Table of density of states near the Fermi level and lattice parameter a for crystals of space group Fmmm that contain tungsten

This table holds calculated density of states near the Fermi level and lattice parameter a for 8 crystals of space group Fmmm that contain tungsten. The calculations used PBE and were run in CP2K 2026.2.

```
crystal  DOS within 0.2 eV of the Fermi level (states/eV per atom)   a (Å)
NbW2                                                          0.45  3.2109
TaW2                                                          0.47  3.2067
TiW2                                                          1.01  3.1668
Al3W2                                                         0.47  3.3341
W2Mo                                                          0.51  3.1725
ReW2                                                          0.75  3.1474
VW2Si6                                                        0.31  4.5336
W2Si3                                                         0.49  3.3007
```

Where the density of states near the Fermi level is higher, the lattice parameter a is mostly smaller. An exception to this is Al3W2. Its density of states near the Fermi level (0.47 states/eV per atom) is higher than that of NbW2 (0.45 states/eV per atom), yet its lattice parameter a (3.3341 Å) is larger than the 3.2109 Å of NbW2. At the top of the density of states near the Fermi level range is TiW2 with 1.01 states/eV per atom, and at the bottom is VW2Si6 with 0.31 states/eV per atom.